The unnamed code was used with r2SCAN+D3(BJ)-ATM to calculate the density, mean nearest-neighbour distance and band gap of the 18 crystals of three elements tabulated below.

\begin{tabular}{lrrrr}
\hline
crystal & structure & density (g/cm³) & mean nearest-neighbour distance (Å) & band gap (eV) \\
\hline
Nb4CN3 & P-6m2 & 8.040 & 2.1984 & 0.000 \\
Nb4CN3 & P3m1 & 8.043 & 2.1922 & 0.000 \\
Ge3Sn3As8 & R-3m & 5.754 & 2.5570 & 0.000 \\
WSiGe & I4mm & 11.173 & 2.6141 & 0.000 \\
HgZnTe2 & P-4m2 & 6.892 & 2.6942 & 0.523 \\
Ga3Sb2P & Imm2 & 5.279 & 2.4546 & 0.555 \\
WSeS & P6\_3mc & 8.404 & 2.4499 & 1.103 \\
CdSiP2 & I-42d & 4.001 & 2.3255 & 1.576 \\
Be2PI & R3m & 3.525 & 2.1838 & 1.618 \\
RbTaO3 & cubic perovskite & 8.000 & 2.1799 & 2.528 \\
NbAsO4 & P-1 & 4.737 & 1.8115 & 2.608 \\
Mg3CdSe4 & P-43m & 3.918 & 2.5742 & 2.665 \\
HfTi3O8 & C222 & 5.196 & 1.9377 & 2.677 \\
Ti3SnO8 & C222 & 4.516 & 1.9370 & 2.809 \\
Si2SnO6 & C2 & 3.639 & 1.6510 & 4.111 \\
TiSi3O8 & P-4m2 & 1.943 & 1.6237 & 4.731 \\
HfSiO4 & I4\_1/amd & 6.978 & 1.7031 & 6.023 \\
Li2ClF & P4/mmm & 2.249 & 2.2870 & 7.298 \\
\hline
\end{tabular}

HgZnTe2 has the largest mean nearest-neighbour distance of all entries, at 2.6942 Å. At the other end is TiSi3O8, with 1.6237 Å. Crystals with a larger band gap generally have a smaller mean nearest-neighbour distance, although the pattern is not without exceptions. Mg3CdSe4 and Nb4CN3 (P3m1) go against this tendency. The band gap of Mg3CdSe4 is larger (2.665 eV compared with 0.000 eV), but its mean nearest-neighbour distance, at 2.5742 Å, is larger than the 2.1922 Å of Nb4CN3 (P3m1). Likewise, Li2ClF has a larger band gap than NbAsO4 (7.298 eV versus 2.608 eV), whilst its mean nearest-neighbour distance is larger (2.2870 Å versus 1.8115 Å).